## A table of point defects in crystals that contain arsenic with maximum shift of a host atom and maximum gap near the Fermi level

The maximum shift of a host atom and maximum gap near the Fermi level below are computed values. We got them with PBE in the unnamed code, for 18 point defects in crystals that contain arsenic.

```
crystal	crystal structure	defect	max. shift of a host atom (Å)	max. gap near the Fermi level (eV)
GaAlAs2	P-4m2	As-on-Ga antisite, cell of 32 atoms	0.129	0.2
GaInAsP	C222	In vacancy, −2.4% biaxial strain in the (110) plane, cell of 31 atoms	0.403	0.3
Ga2In2AsP3	Cmm2	In vacancy, cell of 31 atoms	0.440	0.4
Al2SbAs	P-4m2	Al vacancy, cell of 31 atoms	0.478	0.4
AlInAs2	Ima2	Al-on-In antisite (site 1 of 2), cell of 32 atoms	0.137	0.5
Mg6BiSbAs2	C2	Sb-on-As antisite (site 1 of 2), cell of 30 atoms	0.258	0.6
Ga3As2P	P3m1	Ga vacancy (next to 1 As and 3 P), +0.5% biaxial strain in the (0001) plane, cell of 23 atoms	0.298	0.6
Ga2AsP	P-4m2	Ga vacancy (next to 4 P), cell of 31 atoms	0.099	0.7
AlInAsP	P3m1	Al vacancy, cell of 35 atoms	0.656	0.7
AlGa2As3	I-4m2	Al-on-Ga antisite, cell of 54 atoms	0.007	0.7
Hg3AsSe3SI	P6_3mc	Hg interstitial, cell of 37 atoms	0.622	0.7
K4ZnAs2	R-3m	K vacancy (9-fold site), cell of 27 atoms	0.367	0.7
Al3As2P	Imm2	As vacancy, cell of 29 atoms	0.498	0.8
K2GeAs2	Ibam	K vacancy, cell of 29 atoms	0.371	0.9
Al2In2As3P	Fmm2	P vacancy, cell of 39 atoms	0.520	1.0
Tl3AsSe2S	Cm	S-on-Se antisite, cell of 28 atoms	0.088	1.0
Ga3AsP2	Cm	P-on-As antisite (site 2 of 2), cell of 36 atoms	0.072	1.1
Sr3As2O8	R-3m	O vacancy (3-fold site), cell of 51 atoms	0.355	3.1
```

Which crystal has the largest maximum shift of a host atom? That's the Al vacancy in AlInAsP, at 0.656 Å. The smallest belongs to the Al-on-Ga antisite in AlGa2As3, at 0.007 Å. In this set of crystals, the maximum shift of a host atom and the maximum gap near the Fermi level don't show a clear connection.